# Films that contain mercury and their minimum direct gap, ionisation energy, surface energy and electron affinity

The table below covers 11 films that contain mercury. The minimum direct gap, ionisation energy, surface energy and electron affinity in it were calculated with PBE, using SIESTA 5.4.2.

```
crystal            crystal structure    film  minimum direct gap (eV)  ionisation energy (eV)  surface energy (J/m²)  electron affinity (eV)
Na2HgO2(110)                  I4/mmm   7.4 Å                     1.83                   4.508                    0.3                     2.7
ZnHg4Se5(11-20)                  R3m   8.7 Å                     0.99                   5.514                    0.2                     4.5
Cd4HgS5(100)                   I-4m2   4.2 Å                     2.09                   5.790                    0.3                     3.7
Hg5Te2Se2S(11-20)                R3m   9.0 Å                     0.99                   5.165                    0.2                     4.2
MgHg4S5(11-20)                   R3m   6.3 Å                     1.48                   5.662                    0.3                     4.2
Hg2TeSe(11-20)                  P3m1   9.1 Å                     1.08                   5.248                    0.2                     4.2
CdHg2Te2S(11-20)                P3m1   9.1 Å                     1.13                   5.257                    0.1                     4.1
MgZnHgS3(11-20)                 P3m1   4.0 Å                     2.69                   6.021                    0.3                     3.3
ZnHg2SeS2(11-20)                P3m1   8.3 Å                     1.29                   5.490                    0.2                     4.2
Cd4HgTe5(100)                   Imm2   9.4 Å                     1.36                   5.178                    0.2                     3.8
HgTe(10-10)                   P3_121  14.9 Å                     1.03                   5.194                    0.3                     4.2
```

A crystal with a larger minimum direct gap here usually has a smaller electron affinity, though it isn't a strict rule. Against the trend, MgHg4S5(11-20) has a larger minimum direct gap than CdHg2Te2S(11-20), 1.48 eV against 1.13 eV, and an electron affinity that is larger, 4.2 eV against 4.1 eV. The 5 crystals that contain tellurium have a mean minimum direct gap of 1.12 eV, and the rest have one of 1.73 eV.